On the band gaps of crystals that contain aluminium

For 12 crystals that contain aluminium, the band gaps were computed with GPAW 26.7.0 using HSE06@PBE. The values are collected in the table below. The crystal structures had been relaxed beforehand with LDA. The column for mean atomic mass stands apart from the others, being derived from the formula rather than calculated.

| crystal | structure | mean atomic mass (u) | band gap (eV) |
|---|---|---|---|
| AlGa3Sb4 | I-42m | 90 | 1.046 |
| AlGa3Sb4 | Pc | 90 | 1.021 |
| AlGaSbAs | P3m1 | 73 | 0.980 |
| Al2SbAs | P-4m2 | 63 | 1.449 |
| Al2GaAs3 | I-4m2 | 58 | 2.023 |
| Al2Ga3As2P3 | Cm | 51 | 2.098 |
| TaAlO4 | P-4m2 | 45 | 5.099 |
| Al3As2P | I-4m2 | 44 | 2.092 |
| Al4AsP3 | Pmm2 | 34 | 2.006 |
| Al2GaInO6 | Cm | 33 | 4.488 |
| AlN | Pa-3 | 20 | 3.662 |
| AlBN2 | P-4m2 | 16 | 4.463 |

A larger band gap generally goes along with a lower mean atomic mass in this table. The tendency is not without exceptions. Thus Al2Ga3As2P3 has a larger band gap than Al4AsP3 (2.098 eV against 2.006 eV), yet its mean atomic mass is higher: 51 u compared with 34 u. Averaged over the 4 crystals that contain antimony, the band gap is 1.124 eV, whereas the others average 3.241 eV.